What follows are 8 crystals of space group Pnma that contain silicon with their volume per atom, lattice parameter b, density of states near the Fermi level and lattice parameter c. Every value comes from our own PBEsol calculations in CP2K 2026.2.

\begin{tabular}{lrrrr}
\hline
crystal & volume per atom (Å³) & b (Å) & DOS within 0.2 eV of the Fermi level (states/eV per atom) & c (Å) \\
\hline
CoSi & 11.3 & 2.8870 & 0.6 & 5.94 \\
RuSi & 13.4 & 2.9475 & 0.7 & 6.33 \\
IrSi & 14.1 & 3.2373 & 0.4 & 6.28 \\
NiSi & 11.9 & 3.3730 & 0.2 & 5.51 \\
PdSi & 14.7 & 3.4773 & 0.3 & 6.08 \\
PtSi & 15.0 & 3.6246 & 0.2 & 5.91 \\
HfSi & 16.8 & 3.7702 & 0.2 & 5.21 \\
LaSi & 25.4 & 3.9899 & 0.8 & 6.04 \\
\hline
\end{tabular}

On the whole, the lattice parameter c goes up as the density of states near the Fermi level goes up. Expect some exceptions. Take CoSi (density of states near the Fermi level 0.6 states/eV per atom, lattice parameter c 5.94 Å) and PdSi (density of states near the Fermi level 0.3 states/eV per atom, lattice parameter c 6.08 Å). The first has the higher density of states near the Fermi level, but its lattice parameter c is smaller, which goes against the trend. LaSi and IrSi likewise do not follow the tendency. Although LaSi has the higher density of states near the Fermi level of the two (0.8 states/eV per atom versus 0.4 states/eV per atom), LaSi has a smaller lattice parameter c, with 6.04 Å versus 6.28 Å for IrSi.